Point defects in crystals that contain carbon: density of states near the Fermi level, change in volume per atom, substitution energy and distance to the site's neighbours

This table holds the density of states near the Fermi level, change in volume per atom, substitution energy and distance to the site's neighbours of 18 point defects in crystals that contain carbon. The numbers come from PBEsol calculations run in the unnamed plane-wave code.

```
crystal	crystal structure	defect	DOS within 0.4 eV of the Fermi level (states/eV per atom)	change in volume (%)	substitution energy (eV)	mean distance to neighbours (Å)
Zr2W2C3	R3m	Cl-doped, cell of 28 atoms	0.378	3.5	1.66	2.51
ThB2C	R-3m	P-doped, cell of 24 atoms	0.328	2.7	0.88	1.68
Si2GeSnC2	I-4m2	Bi-doped, cell of 30 atoms	0.174	2.4	2.20	2.53
Zr8C3N5	Cm	Si-doped, cell of 48 atoms	0.285	2.0	3.27	2.46
Si5Ge3C2	Cm	Sb-doped, cell of 30 atoms	0.140	1.6	1.13	2.50
TaNbC2	Cm	Zr-doped, cell of 24 atoms	0.329	1.1	-0.72	2.27
Zr2TaSiC4	P3m1	Ga-doped, cell of 32 atoms	0.291	1.1	0.32	2.16
Mn3SnC	Pm-3m	B-doped, cell of 35 atoms	0.828	0.8	0.29	1.98
TiTaNb2C4	P2/m	Hf-doped, cell of 32 atoms	0.326	0.7	-0.49	2.23
ThNi2B2C	I4/mmm	Cu-doped, cell of 30 atoms	0.497	0.6	0.79	2.14
Hf4TiC2N3	R3m	Zr-doped, cell of 30 atoms	0.253	0.3	0.19	2.31
Y3SnC	Pm-3m	In-doped, cell of 40 atoms	0.406	0.2	0.52	3.42
Hf2CN	P-3m1	Zr-doped, cell of 36 atoms	0.297	0.2	0.02	2.30
Ti2InC	P6_3/mmc	Mg-doped, cell of 32 atoms	0.422	0.2	0.82	3.07
TiV3Al2C2	P3m1	Ge-doped, cell of 32 atoms	0.523	-0.4	-0.09	2.80
Ta2VC3	Immm	Mo-doped, cell of 30 atoms	0.432	-0.4	1.34	2.19
Ti2GaC	P6_3/mmc	N-doped, cell of 32 atoms	0.370	-0.7	-2.27	2.07
Zr2Ta5C7	C2/m	V-doped, cell of 28 atoms	0.325	-1.0	0.92	2.21
```

We find no clear link between distance to the site's neighbours and substitution energy in this data. The distance to the site's neighbours is largest for In-doped Y3SnC (3.42 Å) and smallest for P-doped ThB2C (1.68 Å). We treat neutral defects only. The energies assume exchange of atoms with the pure elements.